Films with (001) faces that contain chlorine: ionisation energy and minimum direct gap

Ionisation energy and minimum direct gap of 12 films with (001) faces that contain chlorine, from r2SCAN calculations in VASP. Geometries come from a relaxation with PBEsol.

\begin{tabular}{lrrrr}
\hline
crystal & crystal structure & film & ionisation energy (eV) & minimum direct gap (eV) \\
\hline
AgCl(001) & rock salt & 5.4 Å & 5.89 & 2.723 \\
Ba2Ca3Cl10(001) & – & 10 Å, Ba at the surface & 5.64 & 4.920 \\
Cs2AgAuCl4(001) & – & 11 Å, Au at the surface & 5.33 & 1.983 \\
K2Na3Cl5(001) & – & 14 Å, K at the surface & 5.84 & 5.476 \\
CaCl2(001) & – & 10 Å, Ca at the surface & 7.10 & 5.817 \\
Na3Li2Cl5(001) & – & 14 Å, Li at the surface & 7.51 & 5.924 \\
KCl(001) & rock salt & 12.5 Å & 6.55 & 5.813 \\
BaCl2(001) & Pnma & 18.7 Å & 6.88 & 5.683 \\
NaCl(001) & – & 14 Å, Na at the surface & 7.03 & 5.940 \\
SiGe2Cl(001) & – & 10 Å, H-capped, Cl at the surface & 6.04 & 1.037 \\
Na3Ag2Cl5(001) & – & 14 Å, Ag at the surface & 5.97 & 3.589 \\
CsAgCl2(001) & – & 11 Å, Ag at the surface & 5.60 & 3.339 \\
\hline
\end{tabular}

Crystals with a higher ionisation energy mostly have a larger minimum direct gap. An exception is SiGe2Cl(001): its ionisation energy is higher than that of Ba2Ca3Cl10(001) (6.04 eV against 5.64 eV), yet its minimum direct gap is smaller (1.037 eV against 4.920 eV).